Computed minimum direct gap and ionisation energy across single layers

For 6 single layers, the table gives minimum direct gap and ionisation energy. The values come from PBE calculations that I run in GPAW. Before these calculations, rVV10 serves to relax the crystal structures.

```
crystal	minimum direct gap (eV)	ionisation energy (eV)
AlN	3.6	5.324
GeS	1.9	5.018
WSe2	1.5	5.094
MoSe2	1.4	5.307
WTe2	1.0	4.683
MoTe2	1.0	4.786
```

I see a tendency for the ionisation energy to be higher in crystals whose minimum direct gap is larger. GeS and MoSe2 go against this: GeS has the larger minimum direct gap (1.9 eV against 1.4 eV), yet its ionisation energy is lower, 5.018 eV against 5.307 eV.